### Density and mean nearest-neighbour distance for crystals of three elements

This table holds calculated density and mean nearest-neighbour distance for 14 crystals of three elements. The method is Stillinger-Weber, and the program is LAMMPS.

```
crystal,density (g/cm³),mean nearest-neighbour distance (Å)
Cd8Se7S (Pm),5.640,2.60
Hg2TeSe (P-4m2),8.181,2.69
Zn8TeS7 (P3m1),4.300,2.36
ZnCd4Se5 (Cm),5.674,2.56
Cd3Hg2S5 (I-4m2),5.981,2.53
Cd2TeSe (P2),6.154,2.75
Zn3Se2S (P6_3mc),4.890,2.40
Zn2SeS (Ima2),4.676,2.38
Cd4SeS3 (P3m1),5.081,2.53
ZnCd5S6 (P3m1),4.750,2.47
Zn3HgS4 (Cm),5.148,2.37
Zn5HgSe6 (Pm),5.874,2.46
HgCdTe2 (Cm),6.970,2.80
Zn4Te3Se (I-42m),5.586,2.54
```

- Crystals with a larger mean nearest-neighbour distance mostly have a higher density as well.
- Cd8Se7S and Cd3Hg2S5 break the pattern. The mean nearest-neighbour distance of Cd8Se7S is larger (2.60 Å against 2.53 Å), but its density is lower (5.640 g/cm³ against 5.981 g/cm³).
- Mean nearest-neighbour distance ranges from 2.36 Å for Zn8TeS7 to 2.80 Å for HgCdTe2.